**The band gaps of crystals of two elements from calculation**

For 9 crystals of two elements, the band gaps were computed at the HSEsol level with the unnamed plane-wave code. The values are given in the table. Prior to these calculations, the structures were relaxed with PBE+D3(BJ). Values of the mean atomic mass were taken from the formula of each crystal rather than from the calculations.

| crystal | band gap (eV) | mean atomic mass (u) |
|---|---|---|
| InSe (R3m) | 0.9 | 96.9 |
| SnS2 (CdI2 type) | 2.0 | 60.9 |
| WSe3 (P4/ncc) | 0.6 | 105.2 |
| Bi2Te3 (R-3m) | 0.5 | 160.2 |
| VSe2 (CdI2 type) | 0.0 | 69.6 |
| SeS2 (C2) | 2.1 | 47.7 |
| Sb2O3 (Fdd2) | 3.8 | 58.3 |
| HfS2 (CdI2 type) | 1.6 | 80.9 |
| MoS2 (R3m) | 1.3 | 53.4 |

The band gap tended to fall as the mean atomic mass rose. The comparison of InSe with VSe2 ran counter to this: a mean atomic mass of 96.9 u against 69.6 u came with a band gap of 0.9 eV against 0.0 eV, so the band gap of InSe was larger. The largest band gap in the table was found for Sb2O3, at 3.8 eV, and the smallest for VSe2, at 0.0 eV.